# Table: minimum direct gap, Debye temperature and effective hole mass of crystals that contain silicon

The table below lists the minimum direct gap, Debye temperature and effective hole mass of 7 crystals that contain silicon, all calculated with GFN1-xTB in tblite.

| crystal | structure | minimum direct gap (eV) | elastic Debye temperature (K) | hole mass (mₑ) |
|---|---|---|---|---|
| TiSi5N8 | R-3m | 0.42 | 1011.3 | 0.80 |
| Si6Ge7Sn | R3 | 0.96 | 353.1 | 0.18 |
| Si2PbN4 | P2_1/m | 1.03 | 393.5 | 1.35 |
| SiC3 | Imm2 | 1.37 | 1310.3 | 1.05 |
| Si4SnC5 | I-4m2 | 2.15 | 782.8 | 0.79 |
| Si5SnC6 | P31m | 2.83 | 797.5 | 1.06 |
| Si5SnN8 | F-43m | 3.01 | 830.4 | 0.73 |

No clear relation between the effective hole mass and the Debye temperature was seen in this table. The Debye temperature of SiC3 (1310.3 K) differed clearly from that of Si5SnC6 (797.5 K), even though their effective hole mass was nearly equal (1.05 mₑ and 1.06 mₑ).